# Defect formation energy and density of states near the Fermi level of point defects in crystals that contain niobium

The table lists defect formation energy and density of states near the Fermi level for 10 point defects in crystals that contain niobium, calculated with r2SCAN in VASP 6.6.1.

| crystal | crystal structure | defect | defect formation energy (eV) | DOS within 0.4 eV of the Fermi level (states/eV per atom) |
|---|---|---|---|---|
| Ti2NbWO8 | Cm | O vacancy (site 8 of 8), cell of 35 atoms | 4.8 | 0.2 |
| Ti2NbCN2 | Amm2 | Nb vacancy (next to 2 C and 4 N), cell of 23 atoms | 3.3 | 0.3 |
| TiNb2MoN4 | P3m1 | Nb-on-Mo antisite, cell of 32 atoms | -1.8 | 0.4 |
| Nb3S4 | P6_3/m | Nb vacancy, cell of 27 atoms | -0.7 | 0.4 |
| NbPS | Immm | Li interstitial, cell of 31 atoms | 0.4 | 0.4 |
| Nb4Sn3 | I4/mmm | Sn-on-Nb antisite (14-fold site), cell of 35 atoms | 2.3 | 0.5 |
| NbS2 | – | Nb vacancy, sheet, cell of 35 atoms | 2.6 | 0.6 |
| NbCuPd6 | P4/mmm | Cu-on-Pd antisite (next to 4 Cu and 8 Pd), cell of 32 atoms | 0.0 | 0.7 |
| Nb5W2 | I4/mmm | Nb vacancy (site 2 of 3), cell of 34 atoms | 4.0 | 1.0 |
| Nb15In | Pm-3m | In-on-Nb antisite (site 3 of 4), cell of 32 atoms | 0.4 | 1.0 |

Sorting the crystals by defect formation energy does not bring any clear order into their densities of states near the Fermi level. In defect formation energy, the table spans from the Nb-on-Mo antisite in TiNb2MoN4, at -1.8 eV, up to the O vacancy in Ti2NbWO8, at 4.8 eV.

Each defect is treated as neutral, and its energy is taken for atoms exchanged with the pure elements.